# Table of mean nearest-neighbour distance and surface energy for films with (100) faces that contain oxygen

Below are the mean nearest-neighbour distance and surface energy of 19 films with (100) faces that contain oxygen. All values come from rigid-ion Morse calculations run in LAMMPS 22 Jul 2025.

| crystal | crystal structure | film | mean nearest-neighbour distance (Å) | surface energy (J/m²) |
|---|---|---|---|---|
| Sr2TiO4(100) | I4/mmm | 5.8 Å | 2.11 | 1.10 |
| TiGeO4(100) | Pmn2_1 | 5.8 Å | 1.75 | 1.66 |
| Sc2O3(100) | C2/m | 5.6 Å | 2.08 | 1.48 |
| SnSiO4(100) | P-42_1m | 11.3 Å | 1.75 | 1.46 |
| Mg3Zn2O5(100) | C2/m | 8.6 Å | 1.98 | 2.78 |
| MgTiO3(100) | C2/m | 6.3 Å | 1.84 | 0.67 |
| Mg3ZnO4(100) | I4/mmm | 10.7 Å | 2.10 | 1.08 |
| MgZn2O3(100) | C2 | 9.7 Å | 1.93 | 1.29 |
| SnO2(100) | rutile | 9.5 Å | 2.00 | 2.20 |
| TiSiO4(100) | Cmmm | 12.5 Å | 1.79 | 1.93 |
| BaSrZr2O6(100) | I-42m | 8.7 Å | 2.17 | 1.95 |
| MgZn5O6(100) | C2 | 4.8 Å | 1.91 | 1.29 |
| MgO(100) | P4_2/mnm | 13.9 Å | 1.94 | 0.93 |
| BaSrTiO4(100) | I4mm | 9.8 Å | 2.15 | 1.08 |
| ScAlO3(100) | C2/m | 6.2 Å | 1.82 | 0.99 |
| MgZnO2(100) | Pmn2_1 | 9.9 Å | 1.94 | 1.27 |
| MgGeO3(100) | Pnma | 10.3 Å | 1.87 | 1.87 |
| ZrSiO4(100) | I4_1/amd | 9.9 Å | 1.69 | 1.86 |
| TiSnO4(100) | I-4m2 | 7.7 Å | 1.91 | 1.67 |

Here the mean nearest-neighbour distance shows no consistent relation to the surface energy. The surface energy hardly differs between TiSiO4(100) (1.93 J/m²) and BaSrZr2O6(100) (1.95 J/m²), while the mean nearest-neighbour distance does: 1.79 Å against 2.17 Å.